### Crystals of four elements: band gap and effective electron mass

The following table holds calculated values. It gives the band gap and effective electron mass for 12 crystals of four elements. The calculations used RPBE in VASP. The structures used here were not relaxed with the same method. Their relaxation had been done with PBE. The column for mean atomic mass needs no calculation. It is taken from the chemical formula.

```
crystal             band gap (eV)  electron mass (mₑ)  mean atomic mass (u)
NaLiNb2O6 (R3)               3.22               1.592                 31.17
Sr3MgNb2O9 (P-3m1)           2.78               0.697                 41.13
ScPb2BiO6 (Imm2)             1.52               0.654                 76.43
NbPb2SbO6 (Amm2)             1.70               0.612                 72.51
Li2Be2GeS (P4mm)             0.49               0.567                 22.77
Na2Bi2TeS3 (Cm)              1.21               0.226                 85.97
ScAlIn2N4 (Cm)               1.18               0.183                 44.70
LiTl2Bi3Se6 (C2/m)           0.51               0.179                126.37
Al2Ga6P7N (Pm)               0.83               0.168                 43.95
YAlIn2N4 (Cm)                0.74               0.146                 50.19
YScInN3 (Cmmm)               0.49               0.107                 48.45
AlGaIn2S6 (R3)               0.79               0.099                 51.87
```

Among these crystals, the effective electron mass is largest for NaLiNb2O6 (1.592 mₑ). It is smallest for AlGaIn2S6 (0.099 mₑ). Where the band gap is larger, the effective electron mass is usually larger too.

Al2Ga6P7N and Li2Be2GeS form an exception. Al2Ga6P7N has the larger band gap of the two, with 0.83 eV against 0.49 eV. Its effective electron mass, however, is smaller, with 0.168 mₑ against 0.567 mₑ. The 3 crystals that contain niobium have a mean effective electron mass of 0.967 mₑ. The remaining crystals have a mean of 0.259 mₑ.